The lattice parameter a, density and band gap of crystals with the zinc-blende structure that contain nitrogen, calculated

The table gives lattice parameter a, density and band gap for 6 crystals with the zinc-blende structure that contain nitrogen, calculated with AM05 in VASP.

| crystal | a (Å) | density (g/cm³) | band gap (eV) |
|---|---|---|---|
| BN | 3.61 | 3.52 | 4.299 |
| AlN | 4.38 | 3.25 | 3.193 |
| GaN | 4.49 | 6.13 | 1.827 |
| MnN | 4.21 | 6.13 | 0.000 |
| InN | 4.99 | 6.88 | 0.000 |
| NbN | 4.75 | 6.65 | 0.000 |

- Crystals with a higher density mostly have a larger lattice parameter a as well.
- BN and AlN are an exception. The density of BN, 3.52 g/cm³, exceeds that of AlN, 3.25 g/cm³, yet the lattice parameter a of BN is smaller: 3.61 Å against 4.38 Å.
- In the series BN 3.61 Å, AlN 4.38 Å, GaN 4.49 Å, InN 4.99 Å, one element moves down a group and the lattice parameter a rises at each step.
- At the top of the range in lattice parameter a stands InN, with 4.99 Å. At the bottom stands BN, with 3.61 Å.